Table of band gap and surface energy for films that contain cadmium

The table lists the band gap and surface energy of 7 films that contain cadmium, calculated with PBE+D3(BJ) in CP2K.

```
crystal          crystal structure   film  band gap (eV)  surface energy (J/m²)
CaCd2P2(11-20)               P-3m1  4.3 Å           1.11                    1.0
ZnCdSeS(11-20)                 R3m  8.1 Å           1.77                    0.5
CdSnS2(110)                 P4/mmm  8.4 Å           0.00                    0.5
CdS(10-10)                wurtzite  3.6 Å           2.05                    0.4
CdSe(10-10)               wurtzite  3.7 Å           1.83                    0.4
ZnCdTe2(110)                 I-42d  4.5 Å           2.30                    0.3
CaCdAsBr(11-20)              P-6m2  4.8 Å           2.03                    0.2
```

A higher surface energy usually goes with a smaller band gap in this set. CaCd2P2(11-20) and CdSnS2(110) go the other way. CaCd2P2(11-20) has the higher surface energy, 1.0 J/m² against 0.5 J/m², and still its band gap is larger, 1.11 eV against 0.00 eV. CaCd2P2(11-20) has the highest surface energy in the table, at 1.0 J/m², and CaCdAsBr(11-20) the lowest, at 0.2 J/m².